For 11 films with (111) faces we tabulate the net spin moment per atom and density of states near the Fermi level. These are computed results, obtained with LDA (VWN) using FLEUR. The crystal structures had been relaxed beforehand with a different method, PBEsol.

| crystal | crystal structure | film | net moment per atom (μB) | DOS within 0.2 eV of the Fermi level (states/eV per atom) |
|---|---|---|---|---|
| Fe(111) | – | 7 Å, Fe at the surface | 2.22 | 1.36 |
| FePd3(111) | Cu3Au type | 6.6 Å | 1.03 | 0.97 |
| Fe7Ni2(111) | – | 7 Å, Ni at the surface | 2.04 | 1.31 |
| Fe3Pt(111) | Cu3Au type | 4.2 Å | 2.17 | 1.36 |
| TiAg3(111) | Cu3Au type | 7.1 Å | 0.42 | 1.40 |
| Co(111) | fcc | 4.0 Å | 1.64 | 0.80 |
| FeCo3(111) | Cu3Au type | 4.0 Å | 1.88 | 1.39 |
| Ni2Ag3Pt3(111) | – | 9 Å, Pt at the surface | 0.17 | 1.25 |
| Fe3W(111) | Cu3Au type | 6.2 Å | 0.63 | 1.35 |
| Fe7Co2(111) | – | 7 Å, Co at the surface | 2.23 | 1.26 |
| Fe7Ru2(111) | – | 7 Å, Ru at the surface | 1.76 | 1.50 |

The net spin moment per atom ranges from 0.17 μB for Ni2Ag3Pt3(111) up to 2.23 μB for Fe7Co2(111). Sorting the crystals by density of states near the Fermi level does not bring any clear order to the net spin moment per atom. If we separate out the 8 crystals that contain iron, their mean net spin moment per atom comes to 1.75 μB, compared with 0.74 μB for the rest.